Here we consider 11 films with (100) faces that contain oxygen and report their minimum direct gap, ionisation energy and electron affinity, which were calculated at the PBEsol level with CP2K 2026.2. Before these calculations, the crystal structures had been relaxed with r2SCAN.

| crystal | crystal structure | film | minimum direct gap (eV) | ionisation energy (eV) | electron affinity (eV) |
|---|---|---|---|---|---|
| CaCu2O3(100) | Pmmn | 4.1 Å | 0.34 | 4.82 | 4.52 |
| BaSrCa2Sb2O(100) | I4mm | 9.6 Å | 0.50 | 2.53 | 2.03 |
| In2O3(100) | C2/m | 17.4 Å | 0.68 | 6.46 | 5.78 |
| MgBi2O6(100) | P4_2/mnm | 7.3 Å | 0.68 | 7.83 | 7.14 |
| LaCuSeO(100) | P4/nmm | 8.0 Å | 1.42 | 3.59 | 2.17 |
| Sr2MgWO6(100) | I4/m | 5.5 Å | 2.80 | 4.94 | 2.16 |
| MgTaNbO6(100) | P-42_1m | 4.7 Å | 3.18 | 8.08 | 4.96 |
| SrZrO3(100) | Pnma | 8.7 Å | 3.56 | 5.82 | 2.25 |
| Li2MgZrO4(100) | I-4m2 | 8.4 Å | 3.85 | 5.47 | 1.62 |
| ZrHf3O8(100) | Cmmm | 6.8 Å | 3.94 | 7.43 | 3.49 |
| HfO2(100) | rutile | 12.0 Å | 4.07 | 7.70 | 3.63 |

Crystals with a higher ionisation energy tend to have a larger electron affinity as well. Not every pair follows this pattern. Although SrZrO3(100) has a higher ionisation energy than CaCu2O3(100), 5.82 eV versus 4.82 eV, its electron affinity of 2.25 eV is smaller than that of CaCu2O3(100), which is 4.52 eV. The comparison of Li2MgZrO4(100) with LaCuSeO(100) gives a further case of this kind. With an ionisation energy of 5.47 eV, Li2MgZrO4(100) lies above LaCuSeO(100) at 3.59 eV, and still its electron affinity (1.62 eV) is smaller than that of LaCuSeO(100) (2.17 eV). The crystals MgBi2O6(100) and HfO2(100) have nearly the same ionisation energy, 7.83 eV and 7.70 eV, yet their electron affinities differ clearly, at 7.14 eV and 3.63 eV. At one end of the range stands MgTaNbO6(100), with an ionisation energy of 8.08 eV, and at the other BaSrCa2Sb2O(100), with 2.53 eV.